### Calculated density and volume per atom of crystals that contain antimony

Here we look at 9 crystals that contain antimony. For each one, BLYP+D3 calculations in SIESTA 5.4.2 gave the density and volume per atom shown in the table.

```
crystal             density (g/cm³)  volume per atom (Å³)
MgGeSb2 (Pna2_1)              4.361                 32.41
Al3Sb2As (P3m1)               3.879                 28.50
GaInSb2 (P3m1)                5.236                 33.94
Al2InSb3 (P3m1)               4.521                 32.70
NaLaMg4Sb4 (P2/m)             4.295                 28.85
Ga4Sb3As (Cm)                 5.116                 29.18
AlIn3Sb4 (Cm)                 5.024                 35.47
Al2GaSb2As (I-4m2)            4.303                 28.44
GaAlSb2 (P3m1)                4.557                 31.00
```

There is a clear tendency in the table. Crystals whose volume per atom is larger usually have a density that is higher. One pair that goes against it is Al2InSb3 (volume per atom 32.70 Å³, density 4.521 g/cm³) and Ga4Sb3As (volume per atom 29.18 Å³, density 5.116 g/cm³). Al2InSb3 has the larger volume per atom, yet its density is lower.

The density of a crystal equals its mean atomic mass over its volume per atom. If these are in u and Å³, a factor of 1.6605 converts the ratio to g/cm³. Averaged over the 3 crystals that contain indium, the density is 4.927 g/cm³. The remaining crystals average 4.418 g/cm³. Among these crystals, Al3Sb2As has the lowest density (3.879 g/cm³) and GaInSb2 the highest (5.236 g/cm³).